This table holds calculated density, mean nearest-neighbour distance and effective hole mass for 13 crystals that contain lead. The method is r2SCAN, and the program is GPAW 26.7.0.

| crystal | structure | density (g/cm³) | mean nearest-neighbour distance (Å) | hole mass (mₑ) |
|---|---|---|---|---|
| PbSb2O6 | P-31m | 6.906 | 2.05 | 0.676 |
| TiSnPb2O6 | Pmm2 | 8.508 | 2.05 | 0.601 |
| TiSnPb2O6 | P4/mmm | 8.743 | 2.14 | 0.508 |
| PbTiO3 | P4mm | 7.626 | 1.99 | 0.517 |
| CsPbI2Cl | P4/mmm | 4.548 | 3.26 | 0.165 |
| HfTiPb2O6 | P4/mmm | 9.252 | 2.15 | 0.461 |
| Hf2SnPbO6 | Amm2 | 9.031 | 2.07 | 0.617 |
| RbPbI2Br | Pmmm | 4.619 | 3.30 | 0.431 |
| Si2SnPbO8 | Imm2 | 6.785 | 1.81 | 1.532 |
| Hf2TiPb3O9 | Pm | 9.357 | 2.05 | 0.590 |
| CsPbIF2 | P4/mmm | 5.147 | 2.86 | 0.276 |
| GePbC2 | P-4m2 | 8.486 | 2.08 | 0.132 |
| ZrSnPb2O6 | Amm2 | 8.446 | 2.09 | 0.669 |

Crystals with a larger effective hole mass mostly have a smaller mean nearest-neighbour distance. Compare ZrSnPb2O6 and PbTiO3. The effective hole mass of ZrSnPb2O6 is larger, 0.669 mₑ against 0.517 mₑ, but its mean nearest-neighbour distance is larger: 2.09 Å against 1.99 Å. The mean nearest-neighbour distance ranges from 1.81 Å for Si2SnPbO8 up to 3.30 Å for RbPbI2Br.